Results for point defects in crystals that contain gallium: outward shift of the neighbours, maximum shift of a host atom and defect formation energy

Below are 14 point defects in crystals that contain gallium with their outward shift of the neighbours, maximum shift of a host atom and defect formation energy, each calculated in GPAW using PBEsol.

```
crystal       crystal structure                                                       defect  mean outward shift of neighbours (Å)  max. shift of a host atom (Å)  defect formation energy (eV)
LiGaAg2                 Heusler                          Ag-on-Li antisite, cell of 32 atoms                                 0.053                           0.05                          0.93
Ga4C3                      R-3m                    C vacancy (6-fold site), cell of 27 atoms                                -0.046                           0.06                          0.20
Ga6Te2Se3S                    –     Te-on-Se antisite (site 1 of 2), sheet, cell of 36 atoms                                 0.054                           0.07                          0.51
Li3Ga2Ag3                 P-6m2                   Ga vacancy (site 1 of 2), cell of 23 atoms                                -0.021                           0.08                          0.81
TiAlGa                   I4_1md   Ti vacancy (next to 6 Al, 4 Ga and 2 Ti), cell of 23 atoms                                -0.033                           0.09                          1.97
GaMo2C                 P6_3/mmc                          Ga-on-Mo antisite, cell of 32 atoms                                -0.041                           0.10                          2.09
Ga3AlAs4                   Pmm2  Al-on-As antisite (next to 2 Al and 2 Ga), cell of 32 atoms                                 0.052                           0.11                          3.12
GaInS3                      R32                          Ga-on-In antisite, cell of 30 atoms                                -0.098                           0.12                          0.04
MnGaCo2                 Heusler                                 Co vacancy, cell of 31 atoms                                -0.092                           0.12                          1.32
Ga3Sb2As                  I-4m2           Sb-on-Ga antisite (next to 4 Sb), cell of 30 atoms                                 0.253                           0.25                          1.89
GaInAs2                   P-4m2                                 Ga vacancy, cell of 31 atoms                                -0.303                           0.32                          3.26
Ga5BAs6                    Pmm2                   As vacancy (site 1 of 4), cell of 23 atoms                                 0.440                           0.69                          3.29
Ga2Se3                       Cc                   Se vacancy (site 3 of 3), cell of 29 atoms                                -0.113                           0.70                          2.58
Al5Ga3Te4Se4                  –     Ga-on-Se antisite (site 1 of 3), sheet, cell of 32 atoms                                 0.263                           0.75                          3.17
```

Sorted by defect formation energy, the crystals show no clear pattern in outward shift of the neighbours. The outward shift of the neighbours of the Ga vacancy in GaInAs2, -0.303 Å, differs clearly from that of the As vacancy in Ga5BAs6, 0.440 Å, although their defect formation energies are close (3.26 eV and 3.29 eV). These are neutral defects. Their energies count atoms as exchanged with the pure elements.